A table of ionisation energy and mean nearest-neighbour distance for films with (001) faces

In this example, GPAW 26.7.0 and LDA were used to calculate the ionisation energy and mean nearest-neighbour distance for 17 films with (001) faces, and the results are collected in the table below.

```
crystal         crystal structure                     film  ionisation energy (eV)  mean nearest-neighbour distance (Å)
Ba2SnO4(001)               I4/mmm                   19.8 Å                    4.09                               2.2206
HfWO4(001)                 P2_1/c                   10.2 Å                    4.21                               1.9248
RbKF2(001)                      –   11 Å, K at the surface                    6.48                               2.5984
FeS2(001)                       –    8 Å, S at the surface                    5.15                               2.1342
BaCO3(001)                   Pnma                   13.3 Å                    4.42                               1.5569
RbF(001)                rock salt                   16.4 Å                    6.07                               2.7115
SiO2(001)                P4_12_12                    8.6 Å                    8.14                               1.5919
CdS(001)                rock salt                   10.8 Å                    5.32                               2.6171
PdPtSe2S2(001)             P2_1/c                    8.4 Å                    5.00                               2.2625
CuAgF4(001)                P2_1/c                    5.3 Å                    6.88                               1.8661
SrPb2S3(001)                    –   9 Å, Pb at the surface                    4.73                               2.8425
RbAgF2(001)                     –  11 Å, Ag at the surface                    6.76                               2.3998
NaF(001)                rock salt                    9.0 Å                    7.17                               2.2532
MgO(001)                rock salt                   10.4 Å                    5.52                               2.0754
CaO(001)                rock salt                   14.2 Å                    4.39                               2.3274
Fe3Te2S4(001)                   –   8 Å, Te at the surface                    4.64                               2.1838
LiBr(001)               rock salt                    8.1 Å                    6.70                               2.6086
```

Looking down the column, SiO2(001) has the highest ionisation energy in the table (8.14 eV), while Ba2SnO4(001) has the lowest (4.09 eV). Comparing mean nearest-neighbour distance and ionisation energy in this table, no clear relation between the two appears. Two crystals, PdPtSe2S2(001) and NaF(001), have nearly equal mean nearest-neighbour distance (2.2625 Å, 2.2532 Å). Their ionisation energy, on the other hand, is clearly different: 5.00 eV compared with 7.17 eV.